Calculated volume per atom and band gap of crystals that contain arsenic

We calculated the volume per atom and band gap of 11 crystals that contain arsenic with HSE06+D3, using VASP 6.6.1, and collected the results in the table below. The mean atomic mass comes straight from the formula, not from the calculations. Keep in mind that some of these crystals have only been described on paper. The calculations do not tell us whether all of them can be made.

```json
[
  {"crystal": "AsPN2F4", "structure": "Cm", "volume per atom (Å³)": 14.7, "band gap (eV)": 5.99, "mean atomic mass (u)": 26},
  {"crystal": "TiAs2O6F2", "structure": "P-3m1", "volume per atom (Å³)": 14.3, "band gap (eV)": 4.28, "mean atomic mass (u)": 30},
  {"crystal": "AsOF", "structure": "Cc", "volume per atom (Å³)": 17.4, "band gap (eV)": 5.54, "mean atomic mass (u)": 37},
  {"crystal": "AsCl3", "structure": "R-3", "volume per atom (Å³)": 34.4, "band gap (eV)": 5.10, "mean atomic mass (u)": 45},
  {"crystal": "Mg2AsPSe6", "structure": "R3", "volume per atom (Å³)": 24.8, "band gap (eV)": 2.61, "mean atomic mass (u)": 63},
  {"crystal": "SbAs3Se6", "structure": "Pmc2_1", "volume per atom (Å³)": 25.5, "band gap (eV)": 1.00, "mean atomic mass (u)": 82},
  {"crystal": "Sb3As5Se12", "structure": "Pm", "volume per atom (Å³)": 26.0, "band gap (eV)": 0.97, "mean atomic mass (u)": 84},
  {"crystal": "Sb5As3Se12", "structure": "Pm", "volume per atom (Å³)": 26.7, "band gap (eV)": 1.09, "mean atomic mass (u)": 89},
  {"crystal": "As2Te2Se", "structure": "R-3m", "volume per atom (Å³)": 26.0, "band gap (eV)": 0.80, "mean atomic mass (u)": 97},
  {"crystal": "SbAs3Te4Se2", "structure": "Pm", "volume per atom (Å³)": 27.2, "band gap (eV)": 0.47, "mean atomic mass (u)": 101},
  {"crystal": "Bi4As2Se3", "structure": "P-3m1", "volume per atom (Å³)": 27.8, "band gap (eV)": 0.74, "mean atomic mass (u)": 136}
]
```

Crystals with a higher mean atomic mass tend to have a smaller band gap. The tendency does not hold for AsOF and TiAs2O6F2. With 37 u, AsOF has a higher mean atomic mass than TiAs2O6F2 (30 u), while its band gap, 5.54 eV, is larger than that of TiAs2O6F2 (4.28 eV). In the table, 7 crystals contain selenium. Their mean band gap is 1.10 eV, compared with 5.23 eV for the rest. The band gap is largest for AsPN2F4 (5.99 eV) and smallest for SbAs3Te4Se2 (0.47 eV).